### Calculated mean nearest-neighbour distance and surface energy of films that contain silver

The following table covers 10 films that contain silver. Their mean nearest-neighbour distance and surface energy are not measured values but results of PET-OMat-S+D3(BJ) calculations that I carried out with UPET.

\begin{tabular}{lrrrr}
\hline
crystal & crystal structure & film & mean nearest-neighbour distance (Å) & surface energy (J/m²) \\
\hline
Ag2S(100) & Cmcm & 9.3 Å & 2.453 & 0.56 \\
GaInAg2Se4(100) & I-4 & 15.0 Å & 2.479 & 0.72 \\
InAgAsI(11-20) & R3m & 4.3 Å & 2.604 & 0.37 \\
SrAgAs(11-20) & P6\_3/mmc & 4.4 Å & 2.773 & 1.00 \\
Ag2CO3(001) & P2\_1/m & 14.8 Å & 1.583 & 0.63 \\
AgBiS2(11-20) & R-3m & 6.2 Å & 2.457 & 0.52 \\
AgGaS2(110) & I-42d & 4.1 Å & 2.284 & 0.51 \\
Ag2O(111) & Pn-3m & 5.4 Å & 2.075 & 0.74 \\
InAgS2(110) & I-42d & 6.2 Å & 2.443 & 0.56 \\
Ag4WO4(110) & I4/mmm & 9.9 Å & 2.099 & 0.72 \\
\hline
\end{tabular}

Across this set, the mean nearest-neighbour distance gives no reliable indication of the surface energy. Of the crystals in the table, SrAgAs(11-20) has the largest mean nearest-neighbour distance (2.773 Å) and Ag2CO3(001) the smallest (1.583 Å).